**Minimum direct gap and electron affinity computed for films with (100) faces**

I calculated the minimum direct gap and electron affinity of 7 films with (100) faces with HSE06@PBE, using GPAW, and the values are collected in the table below. The crystal structures I started from were relaxed with LDA.

| crystal | crystal structure | film | minimum direct gap (eV) | electron affinity (eV) |
|---|---|---|---|---|
| GaAlP2(100) | P-4m2 | 5.8 Å | 1.3 | 4.92 |
| GaTlSe2(100) | I4/mcm | 11.7 Å | 1.0 | 4.81 |
| ZrSi3O8(100) | Cmmm | 8.9 Å | 4.0 | 4.00 |
| Ag2Se(100) | Cmcm | 4.5 Å | 2.8 | 3.47 |
| Cd2SeS(100) | Pmn2_1 | 4.2 Å | 3.2 | 3.41 |
| Al3AsP2(100) | Imm2 | 3.9 Å | 3.2 | 3.39 |
| TaNbO5(100) | Pmn2_1 | 9.5 Å | 4.2 | 3.21 |

GaAlP2(100) comes out on top in electron affinity at 4.92 eV, while TaNbO5(100) sits at the bottom with 3.21 eV. Where the minimum direct gap is larger, the electron affinity is mostly smaller. An exception I noticed is ZrSi3O8(100): its minimum direct gap of 4.0 eV is above the 3.2 eV of Cd2SeS(100), but its electron affinity, 4.00 eV, is larger than the 3.41 eV I get for Cd2SeS(100).